Onset of strong absorption and band gap of crystals of four elements

For each of 9 crystals of four elements, we calculated the onset of strong absorption and band gap with mBJ, using VASP 6.6.1. The crystal structures used here had been relaxed beforehand with HSE06.

```
crystal     structure  onset of absorption above 10 per μm (eV)  band gap (eV)
MgBeGe2P4         I-4                                       2.8           1.96
Ti2SnPbO6        I4mm                                       2.9           1.74
Mg3ZnSe2S2       Cmm2                                       4.8           3.84
CdCu2SiTe4       Ama2                                       1.5           0.76
Mg3BeGe4P8         C2                                       2.8           1.83
Mg3ZnSe2S2         Pm                                       4.8           3.72
Mg2InAgS4       I-42m                                       3.7           2.83
Rb2KNb3O9        P3m1                                       4.3           3.46
MgBe3Ge4P8         C2                                       3.1           1.73
```

There is a general trend for the band gap and the onset of strong absorption to rise together, although it does not hold for every crystal. The trend has exceptions. MgBeGe2P4 has a larger band gap than MgBe3Ge4P8 (1.96 eV against 1.73 eV), yet its onset of strong absorption, 2.8 eV, is lower than that of MgBe3Ge4P8, 3.1 eV. Among the crystals that contain sulfur, 3 in number, the mean band gap is 3.46 eV, against 1.91 eV among the others.